For 16 crystals of space group P3m1 that contain selenium, the longitudinal speed of sound, Debye temperature and mean nearest-neighbour distance were calculated with PET-MAD-S 1.6 using UPET 0.3.1. The results are given in the table.

```
crystal,longitudinal speed of sound (km/s),elastic Debye temperature (K),mean nearest-neighbour distance (Å)
Mg3Cd3Te5Se,3.36,163.8,2.7598
Zn3Cd3Te5Se,3.43,188.1,2.6756
CdHg2Se3,3.03,149.5,2.6701
Zn3Hg3Te4Se2,3.17,173.1,2.6406
MgCdHgSe3,3.48,181.9,2.6219
Zn5HgTe4Se2,3.61,213.3,2.5749
MgCd5Se3S3,3.96,204.8,2.5600
Zn3CdTe2Se2,3.72,217.0,2.5554
Cd6SeS5,4.01,198.0,2.5539
Zn3Te2Se,3.91,240.2,2.5488
ZnHgSe2,3.39,189.3,2.5314
Zn2Hg2SeS3,3.73,208.8,2.4421
MgCuSe2,4.08,215.0,2.4391
BeCd3SeS3,4.07,195.7,2.4139
Mg2Cu4Se3S3,4.57,249.3,2.3307
MgCu5Se3S3,4.58,242.9,2.2836
```

The highest Debye temperature in the table is found for Mg2Cu4Se3S3, with 249.3 K. The lowest Debye temperature is that of CdHg2Se3, with 149.5 K. A higher longitudinal speed of sound is mostly accompanied by a higher Debye temperature in this table. Although the longitudinal speed of sound of BeCd3SeS3 (4.07 km/s) is higher than that of Zn3CdTe2Se2 (3.72 km/s), the Debye temperature of BeCd3SeS3 (195.7 K) is lower than that of Zn3CdTe2Se2 (217.0 K). Likewise, the longitudinal speed of sound of Cd6SeS5 (4.01 km/s) is higher than that of Zn5HgTe4Se2 (3.61 km/s), while the Debye temperature of Cd6SeS5 (198.0 K) is lower than that of Zn5HgTe4Se2 (213.3 K).